Calculated minimum direct gap and surface energy for films with (100) faces that contain oxygen

Below you will find minimum direct gap and surface energy of 10 films with (100) faces that contain oxygen. The numbers come from PBE calculations run in GPAW 26.7.0.

| crystal | crystal structure | film | minimum direct gap (eV) | surface energy (J/m²) |
|---|---|---|---|---|
| HfO2(100) | P4_2/nmc | 21.6 Å | 3.88 | 0.929 |
| LaTi2TaO8(100) | I-4m2 | 7.1 Å | 3.19 | 0.170 |
| BaSrZr2O6(100) | I-42m | 8.8 Å | 3.72 | 1.054 |
| ZrO2(100) | I4_1/amd | 6.0 Å | 3.74 | 0.897 |
| CsNa2BO3(100) | Pmmn | 8.8 Å | 1.77 | 0.638 |
| CdSiO3(100) | C2/m | 13.5 Å | 2.12 | 0.084 |
| TiSnO4(100) | I-4m2 | 3.9 Å | 3.21 | 0.560 |
| SiO2(100) | I4_1/amd | 5.3 Å | 4.14 | 1.144 |
| Sr4Bi2O(100) | I4/mmm | 10.1 Å | 0.16 | 0.655 |
| AlPO4(100) | I-4 | 7.6 Å | 3.69 | 1.073 |

In most cases a higher surface energy goes along with a larger minimum direct gap. Sr4Bi2O(100) and LaTi2TaO8(100) are a case where it does not hold. Sr4Bi2O(100) has 0.655 J/m² for surface energy and LaTi2TaO8(100) has 0.170 J/m², yet the minimum direct gap of Sr4Bi2O(100) is smaller, at 0.16 eV against 3.19 eV. SiO2(100) comes out on top for minimum direct gap with 4.14 eV, while Sr4Bi2O(100) sits at the bottom with 0.16 eV.